**Elastic constant C44, minimum optical phonon frequency and formation energy of crystals of space group P4mm from calculation**

The table lists the elastic constant C44, minimum optical phonon frequency and formation energy of 11 crystals of space group P4mm, calculated with SevenNet-l3i5 in SevenNet 0.13.0.

```
crystal       C44 (GPa)  min. optical phonon at Γ (cm⁻¹)  formation energy (eV/atom)
Fe3CoNiPt            92                            101.0                       -0.14
Ti2Al5Ni2Rh5         75                             43.9                       -0.89
MnFeNi3Pt3           74                             67.2                       -0.13
Nb2V2SiGe            73                            102.3                       -0.56
TiAlCoPt             70                             94.1                       -0.78
Ni3Pt2MoSi6          67                             56.7                       -0.44
TiAlCuPt             61                             81.1                       -0.60
Al3NiCuPt            53                             59.1                       -0.62
CdFeIrPb             19                             74.5                        0.48
CuBiO2                5                            101.0                       -0.73
CaZrO3                1                             85.3                       -3.13
```

The highest minimum optical phonon frequency in the set belongs to Nb2V2SiGe, at 102.3 cm⁻¹, while Ti2Al5Ni2Rh5 has the lowest minimum optical phonon frequency, at 43.9 cm⁻¹. In this table, the minimum optical phonon frequency and the elastic constant C44 vary largely independently of each other. The minimum optical phonon frequency of Nb2V2SiGe (102.3 cm⁻¹) is close to that of CuBiO2 (101.0 cm⁻¹), whereas their elastic constant C44 differs clearly, 73 GPa compared with 5 GPa. Crystals that contain nickel, 5 in number, have a mean minimum optical phonon frequency of 65.6 cm⁻¹, whereas the others have one of 89.7 cm⁻¹. These calculations do not establish that every listed crystal can be made. Some are known only on paper.